# Computed work function and mean nearest-neighbour distance for films with (010) faces

Below are work function and mean nearest-neighbour distance of 10 films with (010) faces. The values come from PBEsol calculations run in the unnamed code.

```json
[
  {"crystal": "BaCuF4(010)", "crystal structure": "Cmc2_1", "film": "14.3 Å", "work function (eV)": 5.9, "mean nearest-neighbour distance (Å)": 2.08},
  {"crystal": "Pt2TeSe2S(010)", "crystal structure": "Cm", "film": "5.7 Å", "work function (eV)": 5.3, "mean nearest-neighbour distance (Å)": 2.40},
  {"crystal": "Fe2Ni3PdB6(010)", "crystal structure": "–", "film": "9 Å, Pd at the surface", "work function (eV)": 5.2, "mean nearest-neighbour distance (Å)": 1.93},
  {"crystal": "NiPt5SiGe3(010)", "crystal structure": "Amm2", "film": "5.2 Å", "work function (eV)": 5.1, "mean nearest-neighbour distance (Å)": 2.41},
  {"crystal": "WMo(010)", "crystal structure": "Cmmm", "film": "8.9 Å", "work function (eV)": 4.8, "mean nearest-neighbour distance (Å)": 2.65},
  {"crystal": "FeNiB2(010)", "crystal structure": "Amm2", "film": "5.7 Å", "work function (eV)": 4.8, "mean nearest-neighbour distance (Å)": 1.90},
  {"crystal": "Ta2NbTe6(010)", "crystal structure": "C2/m", "film": "3.6 Å", "work function (eV)": 4.8, "mean nearest-neighbour distance (Å)": 2.66},
  {"crystal": "Al5NiCu2Ag2(010)", "crystal structure": "Cm", "film": "8.2 Å", "work function (eV)": 4.7, "mean nearest-neighbour distance (Å)": 2.47},
  {"crystal": "Ta2As3P(010)", "crystal structure": "Cm", "film": "8.3 Å", "work function (eV)": 4.7, "mean nearest-neighbour distance (Å)": 2.52},
  {"crystal": "Lu2AlGaB8(010)", "crystal structure": "Amm2", "film": "9.2 Å", "work function (eV)": 4.2, "mean nearest-neighbour distance (Å)": 1.95}
]
```

Within these crystals, mean nearest-neighbour distance says little about work function. Mean nearest-neighbour distance ranges from 1.90 Å for FeNiB2(010) to 2.66 Å for Ta2NbTe6(010).